This page collects calculated values of mean nearest-neighbour distance and density for 11 crystals of the CsCl type. All calculations were carried out in MACE 0.3.16 with MACE-MPA-0.

| crystal | mean nearest-neighbour distance (Å) | density (g/cm³) |
|---|---|---|
| InGe | 3.102 | 6.772 |
| AlRu | 2.606 | 7.802 |
| FeW | 2.590 | 14.886 |
| LuAu | 3.058 | 14.021 |
| CuPt | 2.617 | 15.556 |
| ZrIr | 2.876 | 12.857 |
| TiPt | 2.757 | 12.507 |
| InPd | 2.851 | 10.299 |
| MgMn | 2.799 | 3.896 |
| FeMo | 2.593 | 9.387 |
| CoAg | 2.673 | 9.419 |

Comparing the mean nearest-neighbour distance with the density across the table reveals no consistent pattern. Although their mean nearest-neighbour distances are almost equal, at 2.606 Å and 2.590 Å, AlRu and FeW differ markedly in density: 7.802 g/cm³ against 14.886 g/cm³.